This table covers 11 films with (001) faces. For each of them it gives the surface energy and mean nearest-neighbour distance. The values come from SevenNet-l3i5 calculations run in SevenNet 0.13.0.

\begin{tabular}{lrrrr}
\hline
crystal & crystal structure & film & surface energy (J/m²) & mean nearest-neighbour distance (Å) \\
\hline
FeSi(001) & P2\_13 & 6.6 Å & 1.871 & 2.309 \\
MoSi2(001) & I4/mmm & 3.9 Å & 1.247 & 2.554 \\
HfTiO4(001) & P2\_1 & 15.1 Å & 2.115 & 1.974 \\
MnFe6(001) & C2/m & 11.3 Å & 2.662 & 2.412 \\
Ir(001) & fcc & 3.8 Å & 1.715 & 2.585 \\
Zr2HfN3(001) & Immm & 19.4 Å & 2.145 & 2.244 \\
Hf2Cu(001) & I4/mmm & 5.6 Å & 1.788 & 2.771 \\
V4GaS8(001) & F-43m & 4.8 Å & 0.266 & 2.283 \\
PdBi2(001) & C2/m & 16.8 Å & 0.266 & 2.832 \\
GeO2(001) & P4\_32\_12 & 7.3 Å & 1.365 & 1.723 \\
HfO2(001) & P2\_1/c & 5.3 Å & 1.096 & 1.984 \\
\hline
\end{tabular}

Sorting the crystals by mean nearest-neighbour distance does not put them in any clear order of surface energy. HfTiO4(001) and HfO2(001) are close in mean nearest-neighbour distance, with 1.974 Å and 1.984 Å. They are far apart in surface energy, with 2.115 J/m² and 1.096 J/m².